**Calculated density and net spin moment per atom for crystals of space group C2/m**

Below are density and net spin moment per atom of 6 crystals of space group C2/m. We calculated them with VASP 6.6.1 at the r2SCAN level.

| crystal | density (g/cm³) | net moment per atom (μB) |
|---|---|---|
| In2Co3Bi2 | 10.0 | 0.52 |
| CrPdO2 | 7.0 | 0.00 |
| CrCo2Se4 | 6.5 | 0.57 |
| HfTi2MoO8 | 6.2 | 0.17 |
| HfTi2VO8 | 5.8 | 0.08 |
| MnH4Br2O2 | 3.1 | 0.56 |

Knowing the net spin moment per atom tells little about the density here. In2Co3Bi2 has the highest density here (10.0 g/cm³). MnH4Br2O2 has the lowest (3.1 g/cm³).